Crystals that contain lead: calculated band gap and minimum optical phonon frequency

The values in this table were calculated, not taken from elsewhere: band gap and minimum optical phonon frequency for 11 crystals that contain lead, from PBEsol runs in VASP.

```
crystal           structure  band gap (eV)  min. optical phonon at Γ (cm⁻¹)
LiPbF3     cubic perovskite          3.758                           -81.94
SrTi2PbO6             I-42m          1.860                          -112.24
MgPb2SeS2            I4/mmm          0.892                            36.50
SnPb4Te5             I4/mmm          0.405                            13.58
Zr2ZnPbO6            P4/mmm          0.205                          -268.18
Sn2PbSe2S             P-3m1          0.000                            45.18
PbHF           half-Heusler          0.000                           120.91
Al7Pb                P4/mmm          0.000                            65.78
Si4GePb                Imm2          0.000                            51.84
GePb2C                 P3m1          0.000                            26.09
CaMg2Pb              P4/mmm          0.000                            78.08
```

There was a general tendency for a larger band gap to go with a lower minimum optical phonon frequency. One exception was LiPbF3: its band gap was larger than that of Zr2ZnPbO6 (3.758 eV against 0.205 eV), yet its minimum optical phonon frequency was higher (-81.94 cm⁻¹ against -268.18 cm⁻¹). With PBEsol, calculated band gaps tend to come out smaller than the measured values. Any phonon frequency listed as negative was really an imaginary frequency, and that told us the structure was not stable in this form.